# Point defects in crystals that contain cadmium: distance to the site's neighbours and change in volume per atom

We collect here the distance to the site's neighbours and change in volume per atom of 11 point defects in crystals that contain cadmium. PBEsol calculations in Quantum ESPRESSO 7.5 provide every value.

| crystal | crystal structure | defect | mean distance to neighbours (Å) | change in volume (%) |
|---|---|---|---|---|
| Cd4TeSeS2 | R3m | 25% Al | 2.490 | -2.816 |
| CdHgS2 | P3m1 | 25% Br | 2.916 | 11.155 |
| Zn3Cd2O5 | I-4m2 | 16.7% In | 2.083 | 3.804 |
| Zn2CdO3 | Cm | 12.5% Mn | 1.979 | 0.566 |
| CsCdF3 | cubic perovskite | Cu-doped, cell of 40 atoms | 2.096 | -2.435 |
| Cd3Hg2Te3Se2 | R3m | 16.7% P | 2.554 | -3.463 |
| Cd5Te4Se | R3m | 25% Sb | 2.814 | -0.749 |
| ZrCdP2 | P3m1 | Ti-doped, cell of 36 atoms | 2.545 | -1.022 |
| CaCd2P2 | P-3m1 | Al-doped, cell of 30 atoms | 2.742 | -0.264 |
| Al2CdS4 | spinel | 12.5% As | 2.511 | 2.448 |
| Cd2TeS | P3m1 | 5.56% Al | 2.535 | -0.229 |

The distance to the site's neighbours varies from crystal to crystal without any evident link to the change in volume per atom. The distance to the site's neighbours ranges from 1.979 Å for Zn2CdO3 with 12.5% Mn to 2.916 Å for CdHgS2 with 25% Br.